# Crystals of the Cu3Au type: lattice parameter a and electron mean free path at 300 K

This section collects lattice parameter a and electron mean free path at 300 K for 9 crystals of the Cu3Au type. All values are my own PBEsol results from the unnamed code.

| crystal | a (Å) | electron mean free path at 300 K (nm) |
|---|---|---|
| TiNi3 | 3.56 | 35.16 |
| Cu3Pd | 3.65 | 33.15 |
| Cu3Au | 3.71 | 32.14 |
| TiRh3 | 3.80 | 7.18 |
| TaRh3 | 3.85 | 13.96 |
| TaRu3 | 3.85 | 5.24 |
| CuW3 | 3.88 | 7.41 |
| Sc3In | 4.46 | 2.02 |
| YIn3 | 4.57 | 9.61 |

Crystals with a longer electron mean free path at 300 K mostly have a smaller lattice parameter a. YIn3 and TaRu3 go against this: YIn3 has the longer electron mean free path at 300 K of the two (9.61 nm against 5.24 nm), yet its lattice parameter a is larger (4.57 Å against 3.85 Å). Mean electron mean free path at 300 K: 24.23 nm for the 3 crystals that contain copper, 12.20 nm for the rest. Of all entries, TiNi3 shows the longest electron mean free path at 300 K (35.16 nm) and Sc3In the shortest (2.02 nm).